## Defect formation energy and gap between filled and empty levels computed for a set of point defects in crystals that contain lanthanum

This table gives computed defect formation energy and gap between filled and empty levels for 10 point defects in crystals that contain lanthanum. The calculations used PBEsol as implemented in VASP.

| crystal | crystal structure | defect | defect formation energy (eV) | gap between filled and empty levels (eV) |
|---|---|---|---|---|
| KLaC4 | C2 | C vacancy (5-fold site), cell of 23 atoms | 2.3 | 0.304 |
| La2LuY3O9 | P3m1 | O vacancy (site 6 of 9), cell of 44 atoms | 6.4 | 0.915 |
| La2O3 | P-3m1 | O vacancy (4-fold site), −1% biaxial strain in the (0001) plane, cell of 29 atoms | 0.8 | 0.487 |
| La2Ti2SiO9 | C2/m | O vacancy (site 7 of 7), cell of 27 atoms | 5.9 | 0.000 |
| La2I3Br3 | P-6 | Br-on-I antisite, cell of 24 atoms | −0.5 | 2.639 |
| LaCuSeO | P4/nmm | Cu-on-Se antisite, cell of 32 atoms | 3.6 | 0.000 |
| LaBr3 | P6_3/m | O interstitial, cell of 25 atoms | 0.0 | 2.602 |
| LaGaO3 | R-3c | La vacancy, cell of 29 atoms | 12.8 | 0.000 |
| La2SeO2 | P-3m1 | Se vacancy, cell of 29 atoms | 4.6 | 0.036 |
| LaCuO2 | R-3m | La vacancy, cell of 31 atoms | 10.9 | 0.000 |

We observe an inverse trend between the defect formation energy and the gap between filled and empty levels. Exceptions may occur. The trend does not hold for the O vacancy in La2LuY3O9 and the Cu-on-Se antisite in LaCuSeO. The O vacancy in La2LuY3O9 has a defect formation energy of 6.4 eV, which is higher than the 3.6 eV of the Cu-on-Se antisite in LaCuSeO. Its gap between filled and empty levels of 0.915 eV is still larger than the 0.000 eV of the Cu-on-Se antisite in LaCuSeO. For the 7 crystals that contain oxygen, the defect formation energy averages 6.4 eV. For the others, it averages 0.6 eV.

Defect energies are for neutral defects. Atoms are exchanged with the pure elements.